Listed here are 20 crystals that contain gallium with their mean nearest-neighbour distance, density and formation energy, calculated with PET-OMat-S in UPET.

```
crystal              mean nearest-neighbour distance (Å)  density (g/cm³)  formation energy (eV/atom)
AlGa5P6 (Cm)                                      2.3817            3.717                     -0.4493
Sc2Al2GaN5 (Imm2)                                 1.9577            3.803                     -1.2879
Sc5GaN6 (P-62m)                                   2.0915            3.951                     -1.5763
Al5Ga2InAs6P2 (Pm)                                2.4491            3.973                     -0.4332
Li4GaBSb2 (R-3m)                                  2.7089            4.225                      0.0044
Al4Ga3BN8 (Pm)                                    1.8259            4.369                     -0.9504
Ga4SbAs2P3 (R3m)                                  2.4459            4.460                     -0.1879
AlGaIn4As2P4 (C222)                               2.5131            4.522                     -0.2968
AlGa (R-3m)                                       2.8641            4.575                      0.0367
ScAl2GaInN5 (Cm)                                  1.9596            4.657                     -0.9519
Y2Al3Ga3N8 (Pm)                                   1.9645            4.682                     -0.9888
AlGaAg2S4 (P3m1)                                  2.4478            4.796                     -0.5282
Ga4Ag4TeSeS6 (P1)                                 2.4098            4.877                     -0.4650
AlGaInSb3 (Pmm2)                                  2.7335            4.962                     -0.1207
ScGaN2 (P4/mmm)                                   2.2065            5.469                     -0.9279
MgGaInSnN4 (Pm)                                   2.0428            5.659                     -0.2817
Sc2GaInN4 (Pmmm)                                  2.2115            5.938                     -0.8645
Ga3In4BN8 (Pm)                                    1.9181            6.311                     -0.1177
YGaInN3 (Imm2)                                    2.2332            6.909                     -0.4581
GaPb3 (Fm-3m)                                     3.3735            9.710                      0.0755
```

At 3.3735 Å, the mean nearest-neighbour distance of GaPb3 is the largest in the set. The mean nearest-neighbour distance of Al4Ga3BN8 is the smallest, at 1.8259 Å. The mean nearest-neighbour distance and the formation energy tend to rise together. AlGaAg2S4 and Ga3In4BN8 go against this tendency. The mean nearest-neighbour distance of AlGaAg2S4 is larger (2.4478 Å against 1.9181 Å), yet its formation energy is lower (-0.5282 eV/atom against -0.1177 eV/atom). Ga4Ag4TeSeS6 and MgGaInSnN4 are also an exception. Ga4Ag4TeSeS6 has the larger mean nearest-neighbour distance (2.4098 Å against 2.0428 Å), yet its formation energy is lower (-0.4650 eV/atom against -0.2817 eV/atom).